Calculated values of elastic constant C11, density, elastic constant C12 and mean nearest-neighbour distance follow for 7 crystals that contain platinum. Method: SevenNet-0. Program: SevenNet.

| crystal | C11 (GPa) | density (g/cm³) | C12 (GPa) | mean nearest-neighbour distance (Å) |
|---|---|---|---|---|
| CoPtAsI (P3m1) | 124.71 | 9.640 | 111 | 2.5301 |
| YPtBi (P4_2/mmc) | 108.59 | 10.423 | 86 | 2.9510 |
| ZrPtRuSi2 (I-4m2) | 217.02 | 9.285 | 141 | 2.4940 |
| GaNiPt6 (P4/mmm) | 296.92 | 18.031 | 176 | 2.7428 |
| Fe2Co3Ni2Pt7 (P4mm) | 308.55 | 15.518 | 162 | 2.6305 |
| Co6PdPtSi8 (R3) | 272.83 | 7.709 | 157 | 2.3386 |
| PtGe (zinc blende) | 64.28 | 10.000 | 89 | 2.4350 |

The density ranges from 7.709 g/cm³ for Co6PdPtSi8 to 18.031 g/cm³ for GaNiPt6. The density and the mean nearest-neighbour distance broadly rise together in this table. One exception: GaNiPt6 has a higher density than YPtBi, 18.031 g/cm³ against 10.423 g/cm³, but a smaller mean nearest-neighbour distance, 2.7428 Å against 2.9510 Å.